Calculated work function and surface energy of films with (110) faces that contain copper

Listed here are 11 films with (110) faces that contain copper with their work function and surface energy. All values were calculated with r2SCAN in the unnamed code.

```
crystal        crystal structure    film  work function (eV)  surface energy (J/m²)
TiAlCu2(110)                P4mm  10.3 Å                4.28                  1.697
NiCu2(110)              fluorite   7.5 Å                4.78                  1.469
ScHfCu2(110)              P4/mmm   6.8 Å                3.81                  1.664
Al2CuRu(110)              P4/mmm   4.3 Å                4.74                  1.869
Al2CuIr(110)                Cmme   6.5 Å                4.82                  1.782
CuSn4(110)                  Ccce   8.3 Å                4.21                  0.382
CuSe(110)            zinc blende   5.7 Å                5.82                  0.564
SrCu2Sb2(110)             P4/nmm   9.0 Å                4.08                  0.655
Al3CuRu2(110)             P4/mmm   8.6 Å                4.77                  2.052
LaInCu2(110)             Heusler   9.6 Å                2.95                  1.001
NiCuAgSn(110)              F-43m   4.4 Å                4.21                  0.941
```

No clear connection between surface energy and work function appears in these data. Of all entries, CuSe(110) has the largest work function (5.82 eV) and LaInCu2(110) the smallest (2.95 eV).